## Elastic constant C44 and volume per atom of crystals of two elements

Each row is one of 10 crystals of two elements, with its elastic constant C44 and volume per atom as calculated with r2SCAN in VASP 6.6.1.

```
crystal   structure  C44 (GPa)  volume per atom (Å³)
CrSi2        P6_422      170.6                  11.6
Ni4W           I4/m      154.1                  11.4
TiAu      CsCl type       74.8                  17.3
AlNi           R-3m       70.5                  12.2
NiAg3    Cu3Au type       50.8                  15.5
TiGe      rock salt       13.9                  17.3
LaAu3        P4/mmm       11.1                  22.6
InPb      CsCl type       10.1                  28.9
CsAu      CsCl type        9.5                  39.2
NiHg3    Cu3Au type        7.3                  18.8
```

Of all the crystals here, CrSi2 gives the highest elastic constant C44, 170.6 GPa, and NiHg3 the lowest elastic constant C44, 7.3 GPa. Broadly, crystals with a larger volume per atom have a lower elastic constant C44, though not every pair follows this. Not every pair fits. With 28.9 Å³, InPb has a larger volume per atom than NiHg3 (18.8 Å³), and still its elastic constant C44 of 10.1 GPa is higher than that of NiHg3, 7.3 GPa.